The table lists band gap and mean nearest-neighbour distance for 15 crystals of space group C2. All values were calculated with PBE in SIESTA.

| crystal | band gap (eV) | mean nearest-neighbour distance (Å) |
|---|---|---|
| Al2GaIn2Sb5 | 0.2 | 2.7405 |
| TaAlAs | 0.0 | 2.6541 |
| Ti2SiGe3 | 0.0 | 2.6279 |
| Ta3NbP4 | 0.0 | 2.5370 |
| Si3Sn | 0.0 | 2.4463 |
| Na4SiCS6 | 1.4 | 2.2256 |
| SiGe3S8 | 1.3 | 2.2222 |
| In4N3F3 | 0.0 | 2.2040 |
| Li4ZrHfO6 | 4.0 | 2.0914 |
| ZnSi2SnO7 | 2.8 | 1.7242 |
| ZrSi2O6 | 5.3 | 1.6787 |
| Si3SnO8 | 3.0 | 1.6755 |
| HfSi2O6 | 5.2 | 1.6750 |
| TiSi2O6 | 4.3 | 1.6640 |
| Si2GeO6 | 4.3 | 1.6605 |

On the whole, mean nearest-neighbour distance runs against band gap: where the band gap is larger, the mean nearest-neighbour distance tends to be smaller. The trend does not hold for Al2GaIn2Sb5 and Ta3NbP4. Although the band gap of Al2GaIn2Sb5 is larger (0.2 eV versus 0.0 eV), its mean nearest-neighbour distance is larger (2.7405 Å versus 2.5370 Å). TiSi2O6 1.6640 Å, ZrSi2O6 1.6787 Å, HfSi2O6 1.6750 Å: one element steps down its group, yet the mean nearest-neighbour distance does not move steadily either way. Al2GaIn2Sb5 and Si2GeO6 mark the two ends of the range in mean nearest-neighbour distance, with 2.7405 Å and 1.6605 Å.